### Crystals that contain silver and their elastic constant C13 and bulk modulus

We ran PBE calculations in VASP 6.6.1 on 9 crystals that contain silver, and what you see in the table are the resulting elastic constant C13 and bulk modulus. The mean atomic mass isn't something we calculated. It follows directly from the formula.

| crystal | structure | mean atomic mass (u) | C13 (GPa) | bulk modulus (GPa) |
|---|---|---|---|---|
| AgSbS2 | R3m | 73.4 | 46 | 56.09 |
| Al2CuAgO4 | P-6m2 | 36.2 | 66 | 155.45 |
| LiAgF2 | P3m1 | 38.2 | 36 | 45.77 |
| AlGaAg2S4 | I-4 | 55.1 | 53 | 62.31 |
| InAgO2 | R-3m | 63.7 | 74 | 109.02 |
| Ba2InAgO4 | P4/mmm | 70.2 | 42 | 77.37 |
| LiAgCl2 | P3m1 | 46.4 | 21 | 24.14 |
| LiInAg6O4 | R-3m | 69.4 | 57 | 61.44 |
| MgAgSb | P4/nmm | 84.6 | 44 | 50.10 |

- The bulk modulus spans from 24.14 GPa for LiAgCl2 up to 155.45 GPa for Al2CuAgO4.
- A crystal with a higher elastic constant C13 here usually also has a higher bulk modulus, though it isn't a strict rule.
- Not every crystal fits, though. AgSbS2 has an elastic constant C13 of 46 GPa against 42 GPa for Ba2InAgO4, but its bulk modulus, at 56.09 GPa, is lower than the 77.37 GPa of Ba2InAgO4.
- Take the 4 crystals that contain oxygen. Their mean bulk modulus is 100.82 GPa. For the remaining crystals it's 47.68 GPa.